This table summarises the maximum gap near the Fermi level and maximum atomic spin moment of 8 point defects in crystals that contain sulfur. Each value comes from a PBE calculation run in VASP.

| crystal | crystal structure | defect | max. gap near the Fermi level (eV) | max. spin moment of an atom (μB) |
|---|---|---|---|---|
| HfTiS4 | Pc | S vacancy (site 4 of 4), cell of 23 atoms | 0.31 | 0.589 |
| ZnHgS2 | R3m | S-on-Hg antisite, cell of 28 atoms | 0.43 | 0.589 |
| SnS2 | Fd-3m | Sn vacancy, cell of 47 atoms | 0.53 | 0.377 |
| SnSeS | – | 8.33% As, sheet | 0.64 | 0.147 |
| W2MoSe3S3 | – | 11.1% I, sheet | 1.02 | 0.591 |
| In2SeS | – | In vacancy (next to 1 In and 3 S), sheet, cell of 35 atoms | 1.25 | 0.100 |
| NbTl3Se2S2 | Fmm2 | S-on-Tl antisite (6-fold site), cell of 32 atoms | 1.67 | 0.224 |
| AlAgS2 | I-42d | Cd-doped, cell of 32 atoms | 1.71 | 0.050 |

Sorting the table by maximum atomic spin moment shows the maximum gap near the Fermi level generally decreasing, with some exceptions. W2MoSe3S3 with 11.1% I and the Sn vacancy in SnS2 go against this tendency. W2MoSe3S3 with 11.1% I has the larger maximum atomic spin moment (0.591 μB against 0.377 μB), yet its maximum gap near the Fermi level is larger (1.02 eV against 0.53 eV).